rVV10 calculations in the unnamed plane-wave code gave the bulk modulus and mean nearest-neighbour distance listed here for 10 crystals that contain palladium.

```
crystal     structure  bulk modulus (GPa)  mean nearest-neighbour distance (Å)
PdSe2O5          C2/c               28.43                                 1.78
PdPtSe4O10        P-1               28.22                                 1.79
V2Pd3S8         P-3m1               19.39                                 2.21
PdSeS          P2_1/c               43.85                                 2.32
TiPdS4           P2/m               43.22                                 2.45
HfPdS4           P2/m               40.90                                 2.48
ZrPdS4           P2/m               40.10                                 2.49
PdSe2            Pbca               82.18                                 2.53
PdSe2            Pa-3               82.49                                 2.53
PdSe2       CdI2 type               61.91                                 2.58
```

Where the mean nearest-neighbour distance is larger, the bulk modulus is usually higher too. Not all crystals follow this. ZrPdS4 has a larger mean nearest-neighbour distance than PdSeS (2.49 Å against 2.32 Å) but a lower bulk modulus (40.10 GPa against 43.85 GPa).